Computed densities of states near the Fermi level for a set of crystals of space group P3m1

We calculate the densities of states near the Fermi level of 14 crystals of space group P3m1 with r2SCAN, using the unnamed plane-wave code, and collect the results in the table below. A separate PBE+D3(BJ) relaxation fixed the crystal structures before this step. The column with the mean atomic mass follows from the formula and does not depend on the calculations.

```
crystal    DOS within 0.2 eV of the Fermi level (states/eV per atom)  mean atomic mass (u)
TaNbSe3S                                                        0.81                    90
Re2TeSe3                                                        0.63                   123
NbWTeS3                                                         0.61                    83
NbWSeS3                                                         0.44                    75
ReMoTe2S2                                                       0.41                   100
ReMoSeS3                                                        0.41                    76
TlAuS2                                                          0.32                   116
Pt2TeSe3                                                        0.25                   126
AuBiS2                                                          0.25                   118
InAuS2                                                          0.17                    94
Sn3TeSe4S                                                       0.15                    92
HfTeSe                                                          0.14                   128
Hf3TeSe4S                                                       0.12                   112
GeSeS                                                           0.11                    61
```

If you sort by density of states near the Fermi level, the mean atomic masses come out with no clear pattern. The density of states near the Fermi level is highest for TaNbSe3S, at 0.81 states/eV per atom, and lowest for GeSeS, at 0.11 states/eV per atom. Split the table into the 3 crystals that contain niobium and the rest. The mean density of states near the Fermi level is 0.62 states/eV per atom in the first group and 0.27 states/eV per atom in the second.